Computed values: density of states near the Fermi level and surface energy of films with (11-20) faces

The table covers 10 films with (11-20) faces. Its columns give the density of states near the Fermi level and surface energy, computed with PBE in Quantum ESPRESSO.

| crystal | crystal structure | film | DOS within 0.2 eV of the Fermi level (states/eV per atom) | surface energy (J/m²) |
|---|---|---|---|---|
| Ga2SbP(11-20) | R-3m | 5.6 Å | 0.58 | 0.51 |
| CoPtSeO(11-20) | R3m | 4.7 Å | 0.93 | 0.65 |
| LaY(11-20) | P3m1 | 7.4 Å | 1.87 | 0.91 |
| CaAlSi(11-20) | P-6m2 | 10.5 Å | 0.46 | 1.00 |
| CaV2As2(11-20) | P-3m1 | 7.9 Å | 0.76 | 1.14 |
| ZrMoN2(11-20) | P-6m2 | 4.5 Å | 0.59 | 1.53 |
| Cu2Pt(11-20) | P-3m1 | 4.0 Å | 0.84 | 1.79 |
| CuPt(11-20) | R-3m | 9.6 Å | 0.59 | 1.87 |
| Ti(11-20) | P6/mmm | 4.6 Å | 2.31 | 1.93 |
| TaNbCN(11-20) | P3m1 | 4.5 Å | 0.71 | 2.78 |

The surface energy ranges from 0.51 J/m² for Ga2SbP(11-20) to 2.78 J/m² for TaNbCN(11-20). Knowing the density of states near the Fermi level of a crystal here does not help to guess its surface energy.